Computed volume per atom, density and formation energy for a set of crystals of three elements

The following values of volume per atom, density and formation energy for 18 crystals of three elements are calculated, not measured. The calculations used PW91 as implemented in SIESTA 5.4.2. The mean atomic mass is not a calculated result but follows directly from the formula.

```
crystal	volume per atom (Å³)	density (g/cm³)	formation energy (eV/atom)	mean atomic mass (u)
InNiO3 (P6_3/mmc)	11.53	6.38	-1.17	44.30
K10N3Cl (P-6m2)	35.84	1.55	-0.01	33.46
HfTi2N3 (I4/mmm)	10.49	8.34	-2.02	52.71
LiLaAg2 (P4/mmm)	23.13	6.49	-0.13	90.40
TlBiTe2 (R-3m)	36.19	7.67	-0.33	167.14
Ti4AlN3 (P6_3/mmc)	11.47	4.71	-1.69	32.56
Li18Si5Ge3 (P3m1)	15.47	2.00	-0.31	18.59
NaNbO2 (R-3m)	11.29	5.44	-2.16	36.97
AlIn4Sb5 (I-4)	35.42	5.13	-0.15	109.51
ScBiO3 (R3c)	14.06	7.13	-2.42	60.39
TiMoN2 (P-6)	10.65	6.70	-1.26	42.96
HfTa2C3 (Immm)	11.64	13.70	-0.85	96.07
Cu9Pt2Rh (P4/mmm)	12.78	11.53	-0.07	88.75
ScGaSb2 (P3m1)	33.28	4.47	-0.29	89.55
BaCu2O2 (I4/mmm)	14.15	6.96	-1.10	59.28
Hg2AsI (R3m)	33.47	7.48	-0.31	150.75
HfTaV4 (R-3m)	15.77	9.88	-0.03	93.87
InH2F (P4/mmm)	15.82	3.57	-0.68	33.96
```

As a rule, though not always, a higher formation energy comes with a larger volume per atom. HfTaV4 and TlBiTe2 run against this trend. The formation energy of HfTaV4 is higher (-0.03 eV/atom versus -0.33 eV/atom), while its volume per atom is smaller (15.77 Å³ versus 36.19 Å³). Likewise, Cu9Pt2Rh has a higher formation energy than InH2F (-0.07 eV/atom and -0.68 eV/atom respectively), although its volume per atom, 12.78 Å³, is smaller than the 15.82 Å³ found for InH2F. Averaged over the 4 crystals that contain oxygen, the formation energy is -1.71 eV/atom, compared with -0.58 eV/atom for the others.

As PW91 generally overestimates volumes slightly, the densities given here are likely to be a little too low.